Worked example: net spin moment per atom and band gap of crystals of space group Immm

We look at 6 crystals of space group Immm. The table gives their net spin moment per atom and band gap. The values were calculated in VASP 6.6.1 with LAK. The structures used here come from an earlier relaxation with r2SCAN.

```
crystal   net moment per atom (μB)  band gap (eV)
Nb3VO8                         0.3          0.000
NbVSn2O8                       0.2          0.779
Zr3V2N5                        0.5          0.000
VSn3O8                         0.1          1.125
Hf3V2N5                        0.5          0.000
Mg2VO3                         0.0          2.384
```

The net spin moment per atom and the band gap mostly move in opposite ways. A crystal with a larger net spin moment per atom usually has a smaller band gap.